Here we look at 6 crystals that contain arsenic. Their band gap and formation energy, given in the table, come from calculations with SOGGA11 carried out in VASP 6.6.1.

| crystal | band gap (eV) | formation energy (eV/atom) |
|---|---|---|
| CaAlAsO (P6_3mc) | 2.0 | -1.773 |
| Hf3As4 (C2/m) | 0.0 | -1.064 |
| Lu2BiAs (P4/nmm) | 0.0 | -0.944 |
| ZnSnAs2 (I-42d) | 0.2 | -0.130 |
| Zn2GeSnAs4 (I-4) | 0.3 | -0.099 |
| ZnGeAs2 (I-42d) | 0.5 | -0.077 |

In this set of crystals, knowing the formation energy tells us little about the band gap.